Point defects in crystals that contain titanium: maximum gap near the Fermi level and maximum atomic spin moment

Values of maximum gap near the Fermi level and maximum atomic spin moment were computed with PBEsol in Quantum ESPRESSO 7.5 for 9 point defects in crystals that contain titanium. They are listed below.

```
crystal    crystal structure                        defect  max. gap near the Fermi level (eV)  max. spin moment of an atom (μB)
Cs2TiF6                P-3m1                       5.56% O                                2.84                              0.75
Zr2HfTiO8               C222                       16.7% V                                2.25                              0.72
HfTiPb2O6               Pmm2     V-doped, cell of 40 atoms                                1.49                              0.64
CdTiO3                   R-3                       16.7% N                                2.03                              0.53
HfTi3O8                   Pm     N-doped, cell of 24 atoms                                2.24                              0.52
TiZnO3                   R-3  Ti vacancy, cell of 39 atoms                                2.66                              0.45
Li2TiO3                 Immm  Ti vacancy, cell of 29 atoms                                2.86                              0.44
HfTiO4                P2_1/m                       6.25% F                                3.32                              0.34
TiSiO4                    P2    Ga-doped, cell of 36 atoms                                3.87                              0.13
```

The maximum gap near the Fermi level and the maximum atomic spin moment tend to change in opposite directions: crystals with a larger maximum gap near the Fermi level mostly have a smaller maximum atomic spin moment. Cs2TiF6 with 5.56% O has a larger maximum gap near the Fermi level than CdTiO3 with 16.7% N (2.84 eV against 2.03 eV), but its maximum atomic spin moment is larger (0.75 μB against 0.53 μB).

The maximum gap near the Fermi level is largest for Ga-doped TiSiO4 (3.87 eV) and smallest for V-doped HfTiPb2O6 (1.49 eV). For Cs2TiF6 with 5.56% O and the Ti vacancy in Li2TiO3, the maximum gap near the Fermi level is nearly the same (2.84 eV, 2.86 eV), whereas the maximum atomic spin moment is 0.75 μB for Cs2TiF6 with 5.56% O and 0.44 μB for the Ti vacancy in Li2TiO3.